Computed maximum gap near the Fermi level and distance to the site's neighbours for point defects in crystals that contain nitrogen

What follows is a table of 9 point defects in crystals that contain nitrogen with their maximum gap near the Fermi level and distance to the site's neighbours, each value calculated with r2SCAN in VASP.

```
crystal     crystal structure                      defect  max. gap near the Fermi level (eV)  mean distance to neighbours (Å)
Sc2AlIn3N6                 Pm  Si-doped, cell of 24 atoms                                2.23                           2.1642
GaN                  wurtzite  Bi-doped, cell of 36 atoms                                1.12                           2.2860
Sc2AlInN4                  Cm                    12.5% Hf                                1.65                           2.2185
Y2Sc5InN8                Cmmm                    16.7% Zr                                0.88                           2.2347
YN                  rock salt                    6.25% Zr                                0.54                           2.3303
Y2Sc3N5                  Immm   O-doped, cell of 30 atoms                                0.59                           2.3673
Hf3Si3N8                   C2  Ga-doped, cell of 28 atoms                                2.18                           2.0415
AlGa4In3N8                 Pm                     12.5% C                                0.34                           2.0844
Sc5GaN6                 P-3m1  Ti-doped, cell of 48 atoms                                0.50                           2.1666
```

I looked for a link between the distance to the site's neighbours and the maximum gap near the Fermi level, but within this table there is none that stands out. If you separate out the 3 crystals that contain gallium, their mean maximum gap near the Fermi level is 0.65 eV, against 1.34 eV for the remaining ones.